**Films that contain lead: work function and mean nearest-neighbour distance**

We ran revPBE in SIESTA on 6 films that contain lead. What came out is the work function and mean nearest-neighbour distance you see in the table.

\begin{tabular}{lrrrr}
\hline
crystal & crystal structure & film & work function (eV) & mean nearest-neighbour distance (Å) \\
\hline
BaIrPbO4(001) & – & 13 Å, Pb at the surface & 3.3 & 2.224 \\
Pt3PbSb2(10-10) & – & 11 Å, Pb at the surface & 3.5 & 2.771 \\
LiPb(0001) & – & 12 Å, Li at the surface & 2.4 & 3.153 \\
LaPb3(111) & Cu3Au type & 5.7 Å & 3.2 & 3.444 \\
NaPb(0001) & – & 12 Å, Na at the surface & 2.2 & 3.539 \\
InPb(0001) & – & 12 Å, In at the surface & 3.7 & 3.539 \\
\hline
\end{tabular}

What about the work function and the mean nearest-neighbour distance? In this table I don't see a clear link between them.